## Calculated surface energy and mean nearest-neighbour distance for films that contain iridium

This table collects calculated values for 15 films that contain iridium. The properties shown are surface energy and mean nearest-neighbour distance, and every value comes from PBEsol calculations in VASP.

| crystal | crystal structure | film | surface energy (J/m²) | mean nearest-neighbour distance (Å) |
|---|---|---|---|---|
| IrWO4(100) | Cmmm | 6.5 Å | 1.614 | 1.9251 |
| IrRuO4(010) | Cmmm | 9.5 Å | 1.522 | 1.9382 |
| IrO2(100) | rutile | 11.2 Å | 2.236 | 1.9558 |
| IrSi(100) | Pnma | 5.5 Å | 2.837 | 2.3574 |
| PtIrSi2(010) | Pmc2_1 | 12.0 Å | 2.433 | 2.3809 |
| CoIr(001) | C2/m | 8.6 Å | 3.380 | 2.4823 |
| CuIr2(101) | I4/mcm | 7.1 Å | 1.524 | 2.4871 |
| Li2GaIr(110) | F-43m | 8.4 Å | 1.225 | 2.5010 |
| Ni2Ir3(100) | C2/m | 7.5 Å | 2.998 | 2.5250 |
| IrTe2(010) | C2/m | 8.0 Å | 1.102 | 2.5421 |
| IrRu(110) | P4/mmm | 9.5 Å | 3.535 | 2.6204 |
| AgIrTe4(010) | P2_1/c | 9.9 Å | 0.492 | 2.6426 |
| IrBi2(010) | P2_1/c | 10.2 Å | 0.911 | 2.6696 |
| PtIr3(0001) | P6_3/mmc | 6.7 Å | 2.191 | 2.6937 |
| HfIr3(111) | Cu3Au type | 6.8 Å | 2.820 | 2.7146 |

In this table, the surface energy and the mean nearest-neighbour distance do not seem to be related in any clear way. It is instructive to compare IrRuO4(010) with CuIr2(101). Their surface energy is almost the same (1.522 J/m² and 1.524 J/m²), yet the mean nearest-neighbour distance is 1.9382 Å for IrRuO4(010) and 2.4871 Å for CuIr2(101). Of all the crystals in the table, HfIr3(111) has the largest mean nearest-neighbour distance, at 2.7146 Å, and IrWO4(100) has the smallest mean nearest-neighbour distance, at 1.9251 Å.